The table that follows gathers 9 crystals that contain aluminium together with their minimum direct gaps. The values are not measured but calculated, with LDA as implemented in GPAW 26.7.0. The crystal structures used here had previously been relaxed with PBE. I have included the mean atomic mass for reference. It is taken from the formula, not computed.

| crystal | minimum direct gap (eV) | mean atomic mass (u) |
|---|---|---|
| AlP (wurtzite) | 2.244 | 28.98 |
| YAl3O6 (Pm) | 3.533 | 26.58 |
| ScAl2InN4 (P3m1) | 1.602 | 33.72 |
| Al2SbAs (R3m) | 0.241 | 62.66 |
| KAlSiO4 (P6_3) | 4.337 | 22.59 |
| AlGaO3 (R-3) | 3.822 | 28.94 |
| NaAlH4 (I4_1/a) | 4.296 | 9.00 |
| LaAl2BiO6 (P4/mmm) | 3.051 | 49.78 |
| AlIn3N4 (P-43m) | 0.440 | 53.43 |

The minimum direct gap ranges from 0.241 eV for Al2SbAs to 4.337 eV for KAlSiO4. On the whole, crystals with a higher mean atomic mass have a smaller minimum direct gap, although there are exceptions. Consider KAlSiO4 and NaAlH4. The mean atomic mass is 22.59 u for KAlSiO4 and 9.00 u for NaAlH4, so KAlSiO4 has the higher mean atomic mass. Its minimum direct gap, however, is larger: 4.337 eV, as against 4.296 eV. Averaged over the 4 crystals that contain oxygen, the minimum direct gap is 3.686 eV. For the remaining crystals the mean is 1.765 eV.